Crystals of space group C2/m that contain tungsten: mean nearest-neighbour distance and shear modulus

Using SevenNet with SevenNet-l3i5, the mean nearest-neighbour distance and shear modulus were calculated for 19 crystals of space group C2/m that contain tungsten. The table below shows what came out.

| crystal | mean nearest-neighbour distance (Å) | shear modulus (GPa) |
|---|---|---|
| Ga3WMo2O12 | 1.9500 | 75.9 |
| Fe2WB3 | 1.9803 | 112.8 |
| In3WMo2O12 | 2.0128 | 62.4 |
| HfWMo2N4 | 2.1585 | 101.2 |
| Ti2WMoC4 | 2.1692 | 138.7 |
| CoW3Si6Ge2 | 2.5770 | 82.4 |
| VWSi4 | 2.5785 | 90.6 |
| WMo3Si8 | 2.6043 | 94.9 |
| W2MoSi6 | 2.6058 | 98.5 |
| NbW3Si6Ge2 | 2.6433 | 91.4 |
| NbWSi2Ge2 | 2.6681 | 94.2 |
| TaGa6W | 2.6741 | 19.3 |
| ZrAl6W | 2.7032 | 37.2 |
| TiW6 | 2.7069 | 64.0 |
| TiTa2CrW2 | 2.7089 | 57.4 |
| Zr2Cr2ReW | 2.7152 | 35.3 |
| W2Mo5 | 2.7273 | 55.1 |
| Zr2Ta2ReW | 2.8647 | 47.7 |
| Zr2Nb2ReW | 2.8822 | 43.0 |

As a rule, crystals with a higher shear modulus have a smaller mean nearest-neighbour distance, though the rule does not hold in every case. One exception is given by W2MoSi6 and Ga3WMo2O12, with values of shear modulus of 98.5 GPa and 75.9 GPa and values of mean nearest-neighbour distance of 2.6058 Å and 1.9500 Å. Here the crystal with the higher shear modulus, W2MoSi6, has the larger mean nearest-neighbour distance. The crystal with the largest mean nearest-neighbour distance is Zr2Nb2ReW (2.8822 Å), and the one with the smallest mean nearest-neighbour distance is Ga3WMo2O12 (1.9500 Å).